The table holds the effective hole mass and minimum direct gap of 7 crystals that contain lithium. All values are my own calculations with AM05, run in VASP 6.6.1. Before these calculations I relaxed the structures with PBEsol.

| crystal | structure | hole mass (mₑ) | minimum direct gap (eV) |
|---|---|---|---|
| LiZr2BiO6 | R3 | 2.96 | 3.186 |
| BaLi4P2 | I4_1/amd | 2.75 | 1.371 |
| KLiTa2O6 | R32 | 2.16 | 2.555 |
| KLiNb2O6 | R32 | 2.09 | 1.962 |
| Li2HfWO6 | P4/m | 1.81 | 2.272 |
| LiSn2BiO6 | R3 | 1.69 | 2.725 |
| LiGaS2 | Pmn2_1 | 1.06 | 1.593 |

Knowing the minimum direct gap of a crystal in this table tells me little about its effective hole mass.